For 13 films with (100) faces we calculated the density of states near the Fermi level and mean nearest-neighbour distance with PBEsol, using VASP, and the results are collected in the table below.

| crystal | crystal structure | film | DOS within 0.2 eV of the Fermi level (states/eV per atom) | mean nearest-neighbour distance (Å) |
|---|---|---|---|---|
| PdSi(100) | Pnma | 16.6 Å | 0.4 | 2.42 |
| Pt4Si2GePb(100) | – | 10 Å, Pb at the surface | 0.3 | 2.47 |
| Fe2Ni3(100) | C2/m | 7.2 Å | 1.1 | 2.40 |
| RuO2(100) | – | 11 Å, O at the surface | 0.6 | 1.92 |
| Pt2W5Si5Ge3(100) | – | 8 Å, Pt at the surface | 0.7 | 2.58 |
| IrWO4(100) | Cmmm | 6.5 Å | 0.5 | 1.93 |
| MnGaNi2(100) | I4/mmm | 3.7 Å | 0.6 | 2.41 |
| ZrTi2N3(100) | C2/m | 19.6 Å | 0.4 | 2.10 |
| Mn2NiSi(100) | I-4m2 | 3.6 Å | 1.2 | 2.34 |
| BiAs(100) | – | 11 Å, As at the surface | 0.1 | 2.70 |
| TiSi2(100) | Fddd | 6.0 Å | 0.7 | 2.47 |
| CePt2Si2(100) | P4/nmm | 6.3 Å | 1.8 | 2.53 |
| Ni3Cu4(100) | C2/m | 12.3 Å | 0.9 | 2.43 |

The mean nearest-neighbour distance is largest for BiAs(100) (2.70 Å) and smallest for RuO2(100) (1.92 Å). No consistent trend links the mean nearest-neighbour distance to the density of states near the Fermi level in these data. A similar mean nearest-neighbour distance, 2.42 Å for PdSi(100) and 2.40 Å for Fe2Ni3(100), does not mean a similar density of states near the Fermi level here: the values are 0.4 states/eV per atom and 1.1 states/eV per atom.